This memo covers 13 crystals of space group P-4m2. Their band gaps come from G0W0@PBE calculations run in VASP and are given in the table that follows. Structural relaxation was done separately, with PBEsol, ahead of the calculations reported here. The mean atomic mass in the table is not a calculated result. It follows directly from the formula.

| crystal | mean atomic mass (u) | band gap (eV) |
|---|---|---|
| CdHgS2 | 94.28 | 0.725 |
| KLiH2Se2 | 34.33 | 4.179 |
| SiC3 | 16.03 | 2.128 |
| ZrSO | 46.43 | 2.166 |
| NbGaO4 | 37.77 | 3.562 |
| ZrHfTi2O8 | 41.12 | 3.956 |
| NbAlO4 | 30.65 | 3.627 |
| Al3GaSb2As2 | 68.00 | 1.460 |
| NbInO4 | 45.29 | 3.168 |
| ZrHfS4 | 66.33 | 1.295 |
| RbTiCuN2 | 44.98 | 1.194 |
| ZrTiO4 | 33.85 | 3.881 |
| ScInN2 | 46.95 | 2.094 |

- In most rows, a higher mean atomic mass is paired with a smaller band gap. Treat this as a tendency, not a rule.
- ZrHfTi2O8 and SiC3 go against this tendency. The mean atomic mass of ZrHfTi2O8 (41.12 u) is higher than that of SiC3 (16.03 u), yet its band gap (3.956 eV) is larger than the band gap of SiC3 (2.128 eV).
- Take NbAlO4 3.627 eV, NbGaO4 3.562 eV, NbInO4 3.168 eV. Here one element steps down its group each time, and the band gap goes down every time.